The table lists the formation energy, volume per atom and band gap of 13 crystals of space group R3m that contain lead, calculated with LDA in GPAW.

| crystal | formation energy (eV/atom) | volume per atom (Å³) | band gap (eV) |
|---|---|---|---|
| SnPbBi2 | 0.10 | 31.0 | 0.0 |
| MgPbSeS | -0.95 | 22.2 | 0.5 |
| CdPbTeSe | -0.38 | 26.5 | 0.0 |
| PtPbTeSe | -0.26 | 24.2 | 0.0 |
| Si6SnPb | 0.20 | 23.1 | 0.0 |
| MgPbTeSe | -0.71 | 26.1 | 0.3 |
| ZrSnPb2O6 | -2.28 | 13.6 | 2.9 |
| GePbBi2 | 0.18 | 28.6 | 0.0 |
| HfPbO3 | -2.83 | 13.8 | 3.0 |
| SiSn2Pb | 0.21 | 31.1 | 0.0 |
| CdPbSeS | -0.54 | 23.0 | 0.3 |
| GePbTe2 | -0.21 | 28.5 | 0.4 |
| GePbTeSe | -0.28 | 26.4 | 0.3 |

In general, a larger band gap goes with a lower formation energy in this table. Compare GePbTe2 and CdPbTeSe: the band gap is 0.4 eV for GePbTe2 and 0.0 eV for CdPbTeSe, so GePbTe2 has the larger band gap. Its formation energy is nevertheless higher, at -0.21 eV/atom against -0.38 eV/atom. Across the table, SiSn2Pb is at the top end of the formation energy range with 0.21 eV/atom, and HfPbO3 is at the bottom end with -2.83 eV/atom.

The densities here tend to be slightly high, since LDA usually gives volumes slightly below measured values.